# Densities of states near the Fermi level across crystals that contain molybdenum

Below you'll find densities of states near the Fermi level for 10 crystals that contain molybdenum. These are calculated values. I used FLEUR with WC. Before these runs, the structures were relaxed with a different method, r2SCAN. The mean atomic mass follows from the formula alone. The calculations don't give it.

<table>
<tr><th>crystal</th><th>structure</th><th>DOS within 0.2 eV of the Fermi level (states/eV per atom)</th><th>mean atomic mass (u)</th></tr>
<tr><td>RuMo3</td><td>P2_1/m</td><td>0.95</td><td>97.2</td></tr>
<tr><td>WMoSi3Ge</td><td>Cm</td><td>0.10</td><td>72.8</td></tr>
<tr><td>TiCu2Mo</td><td>P-6m2</td><td>0.94</td><td>67.7</td></tr>
<tr><td>Mo2N</td><td>rutile</td><td>0.72</td><td>68.6</td></tr>
<tr><td>W3Mo5</td><td>Cmm2</td><td>0.60</td><td>128.9</td></tr>
<tr><td>Ta2NbMoC2</td><td>P3m1</td><td>0.35</td><td>95.8</td></tr>
<tr><td>HfW2MoSi5</td><td>Cm</td><td>0.07</td><td>86.9</td></tr>
<tr><td>ZrMo2</td><td>cubic Laves</td><td>0.57</td><td>94.4</td></tr>
<tr><td>VMoSi4</td><td>C2/m</td><td>0.35</td><td>43.2</td></tr>
<tr><td>TiMoN</td><td>I4_1md</td><td>0.74</td><td>52.6</td></tr>
</table>

Of all these crystals, RuMo3 has the highest density of states near the Fermi level and HfW2MoSi5 the lowest. The values are 0.95 states/eV per atom and 0.07 states/eV per atom. I see no clear link between mean atomic mass and density of states near the Fermi level in this table. RuMo3 and Ta2NbMoC2 have nearly the same mean atomic mass, 97.2 u and 95.8 u. Their densities of states near the Fermi level differ clearly: 0.95 states/eV per atom against 0.35 states/eV per atom. The 3 crystals that contain silicon have a mean density of states near the Fermi level of 0.17 states/eV per atom. The others average 0.70 states/eV per atom.